**Calculated gap between filled and empty levels, outward shift of the neighbours, maximum shift of a host atom and defect formation energy of point defects in crystals that contain selenium**

The table below lists the gap between filled and empty levels, outward shift of the neighbours, maximum shift of a host atom and defect formation energy of 8 point defects in crystals that contain selenium. All values were calculated with PBE+D3(BJ) in GPAW.

```
crystal       crystal structure                                                     defect  gap between filled and empty levels (eV)  mean outward shift of neighbours (Å)  max. shift of a host atom (Å)  defect formation energy (eV)
Ga7InSe8                   P3m1                 Se vacancy (site 1 of 8), cell of 47 atoms                                     0.303                                 -0.34                           0.35                          2.94
GaSe                        R3m                 Se vacancy (site 2 of 2), cell of 51 atoms                                     0.660                                 -0.33                           0.38                          2.70
Ga8Te3Se3S2                P3m1                 Se vacancy (site 2 of 3), cell of 47 atoms                                     0.216                                 -0.33                           0.33                          3.06
WMoSe4                    P-6m2                               Mo vacancy, cell of 23 atoms                                     0.000                                 -0.07                           0.07                          5.30
WMo3Te2Se3S3                 Pm           S-on-Se antisite (site 3 of 3), cell of 24 atoms                                     0.508                                 -0.02                           0.04                         -0.41
Sn3SeS5                    P3m1          Se-on-Sn antisite (site 2 of 3), cell of 36 atoms                                     0.800                                 -0.02                           0.02                          2.19
W2Mo2SeS7                    Pm           S-on-Mo antisite (next to 6 S), cell of 24 atoms                                     0.026                                  0.02                           0.06                          5.81
W2SeS3                     P3m1  Se-on-W antisite (next to 3 S and 3 Se), cell of 24 atoms                                     0.000                                  0.07                           0.16                          5.75
```

- For the 4 entries that contain tungsten, the gap between filled and empty levels averages 0.134 eV. For all other entries the average is 0.495 eV.
- Crystals with a higher defect formation energy tend to have a smaller gap between filled and empty levels, though the trend has exceptions.
- The trend does not hold for the S-on-Mo antisite in W2Mo2SeS7 compared with the Mo vacancy in WMoSe4. Although the S-on-Mo antisite in W2Mo2SeS7 has the higher defect formation energy, 5.81 eV against 5.30 eV, its gap between filled and empty levels of 0.026 eV is larger than the 0.000 eV of the Mo vacancy in WMoSe4.